The table lists the mean nearest-neighbour distance and formation energy of 14 crystals of space group Fmmm, calculated with PET-OMAD-S in UPET 0.3.1. Only the mean atomic mass comes from the formula. It is not an outcome of the calculations.

```
crystal,mean nearest-neighbour distance (Å),mean atomic mass (u),formation energy (eV/atom)
TaW6,2.727,183.4,-0.02
Ta3W2,2.748,182.1,-0.02
W2Mo,2.723,154.5,0.00
ZrTa2,2.811,151.0,0.08
W3Mo2,2.717,148.7,0.00
TiW2,2.712,138.5,-0.03
Ti2W3,2.713,129.5,0.02
WMo4,2.710,113.5,0.00
ZrTa3Si2Ge2,2.627,104.4,-0.30
ZrNb2,2.749,92.3,0.06
Zr3TaSi2Ge2,2.693,82.0,-0.52
Ti2Zn3Rh3,2.598,75.1,-0.54
NbW2Mo2Si10,2.606,62.2,-0.53
Al2Mo,2.666,50.0,-0.06
```

The formation energy and the mean nearest-neighbour distance mostly rise together: crystals with a higher formation energy usually show a larger mean nearest-neighbour distance. Ti2W3 and Ta3W2 go against this tendency: Ti2W3 has the higher formation energy of the two (0.02 eV/atom against -0.02 eV/atom), yet its mean nearest-neighbour distance, 2.713 Å, is smaller than that of Ta3W2, 2.748 Å.